## Point defects in crystals that contain nitrogen, maximum shift of a host atom and defect formation energy from calculation

For 13 point defects in crystals that contain nitrogen, maximum shift of a host atom and defect formation energy were computed at the MACE-MPA-0+D3(BJ) level using MACE 0.3.16 and are summarized in the table.

```
crystal     crystal structure                                               defect  max. shift of a host atom (Å)  defect formation energy (eV)
Si5GeN8                    Pm            N vacancy (site 2 of 8), cell of 27 atoms                           0.12                         4.766
Sc3In2N5                 C2/m  N vacancy (next to 3 In and 3 Sc), cell of 29 atoms                           0.13                         2.316
ScAlN2                 P4/mmm  N vacancy (next to 2 Al and 4 Sc), cell of 31 atoms                           0.15                         2.905
Ge3N4                  P6_3/m            N vacancy (site 2 of 2), cell of 27 atoms                           0.15                         2.195
Si2N2O                 Cmc2_1                         Si vacancy, cell of 29 atoms                           0.26                        12.232
AlGa2N3                  P3m1           Ga vacancy (site 3 of 4), cell of 35 atoms                           0.28                         7.038
Na3BN2                 P2_1/c                     N interstitial, cell of 25 atoms                           0.37                         2.007
SiGe5N8                    Pm                    Cu interstitial, cell of 29 atoms                           0.37                         1.916
Al2PN                     R3m                          P vacancy, cell of 51 atoms                           0.38                         1.682
Mg4HfN4                 P-43m                     N interstitial, cell of 37 atoms                           0.57                         1.339
Mg3ZnSi4N8                 P1                     N interstitial, cell of 33 atoms                           0.61                         3.703
YGaN2                   P-4m2                     Y interstitial, cell of 33 atoms                           1.15                        -0.994
ZnN6                       C2                    Cl interstitial, cell of 29 atoms                           1.54                        -0.598
```

The data show a general trend of defect formation energy falling with increasing maximum shift of a host atom. For the Ga vacancy in AlGa2N3 and the N vacancy in Sc3In2N5 the trend does not hold: the Ga vacancy in AlGa2N3 has the larger maximum shift of a host atom (0.28 Å, 0.13 Å for the N vacancy in Sc3In2N5), and its defect formation energy of 7.038 eV is higher than the 2.316 eV of the N vacancy in Sc3In2N5. Mean defect formation energy: 5.654 eV for the 4 crystals that contain silicon, 1.988 eV for the rest. The defect formation energy of the Si vacancy in Si2N2O, 12.232 eV, is the maximum of the set. The minimum, -0.994 eV, belongs to the Y interstitial in YGaN2.

Defect energies are computed for neutral defects, using the pure elements as the reference for exchanged atoms.